The table below lists the defect formation energy, maximum shift of a host atom and density of states near the Fermi level of 16 point defects in crystals that contain niobium, all calculated with r2SCAN+D3(BJ) in the unnamed plane-wave code.

```
crystal      crystal structure                                                                  defect  defect formation energy (eV)  max. shift of a host atom (Å)  DOS within 0.4 eV of the Fermi level (states/eV per atom)
Nb3Mo13                  Pm-3m                                            Nb vacancy, cell of 31 atoms                         3.948                          0.043                                                      0.619
TaNb3Se4S4                P3m1                                        S interstitial, cell of 37 atoms                         1.706                          0.290                                                      0.574
NbMoN2                   P-6m2                                     Mo-on-Nb antisite, cell of 48 atoms                         1.832                          0.026                                                      0.547
Nb10Si6C                 P-31m                              Nb vacancy (site 3 of 3), cell of 33 atoms                         4.114                          0.116                                                      0.435
TiNbS4                   P-6m2                                            Nb vacancy, cell of 23 atoms                         6.188                          0.088                                                      0.433
NbWMo2S8                  Imm2                                            Mo vacancy, cell of 23 atoms                         6.535                          0.610                                                      0.370
Nb6BC3                    Amm2                B-on-C antisite (next to 1 C and 8 Nb), cell of 30 atoms                        -1.174                          0.331                                                      0.364
HfNb2SnS8                 P3m1                                       Nb interstitial, cell of 49 atoms                        -1.320                          2.926                                                      0.346
NbWSeS3                     Cm                               S vacancy (site 6 of 6), cell of 23 atoms                         3.396                          0.194                                                      0.340
Nb3AlC2               P6_3/mmc                                            Al vacancy, cell of 47 atoms                         3.475                          0.082                                                      0.329
Nb3CN2                   P-6m2                      Nb vacancy (next to 3 C and 3 N), cell of 23 atoms                         4.522                          0.133                                                      0.311
NbWSe4                   P-6m2                                       Se interstitial, cell of 55 atoms                         2.223                          1.201                                                      0.262
Nb5C2N3                     Cm                                        C interstitial, cell of 31 atoms                         1.876                          0.157                                                      0.258
NbMoS4                   P-6m2  Nb vacancy, −1.2% biaxial strain in the (0001) plane, cell of 23 atoms                         5.748                          0.061                                                      0.251
ZrHf2Nb2S10                 Cm                       Hf-on-Nb antisite (site 1 of 2), cell of 30 atoms                        -1.799                          0.081                                                      0.233
TaNb3VN5                  P3m1                               N vacancy (site 4 of 5), cell of 39 atoms                         5.013                          0.023                                                      0.188
```

There is no obvious pattern linking the density of states near the Fermi level to the maximum shift of a host atom in this set. The Nb vacancy in Nb3Mo13 has the highest density of states near the Fermi level in the table, 0.619 states/eV per atom, and the N vacancy in TaNb3VN5 the lowest density of states near the Fermi level, 0.188 states/eV per atom. Each defect carries no charge, and its energy assumes that atoms are exchanged with the pure elements.